**A comparison of band gaps across crystals that contain zinc**

This table collects calculated band gaps for 11 crystals that contain zinc. The calculations were carried out in VASP with rSCAN. The geometries come from an earlier relaxation with PBEsol. The mean atomic mass was not calculated but simply worked out from each formula.

```
crystal    structure  mean atomic mass (u)  band gap (eV)
Zn2TeSe         P3m1                  84.3            1.0
ZnCdSe2         P3m1                  83.9            1.2
NbZnNi2       P4/mmm                  68.9            0.0
ZnCd2S3         P3m1                  64.4            1.7
La2VZnO6      P4/mmm                  49.0            0.0
Zn3SnO4           Cm                  47.4            1.0
ZnO        rock salt                  40.7            1.5
Sc2ZnSnO6      P-6m2                  37.0            0.6
Mg3Zn2S5        Immm                  36.4            1.8
Sc2ZnGeO6      P-6m2                  32.4            0.3
Sc2ZnSiO6      P-6m2                  27.9            0.9
```

Knowing the mean atomic mass of a crystal in this table does not say much about its band gap.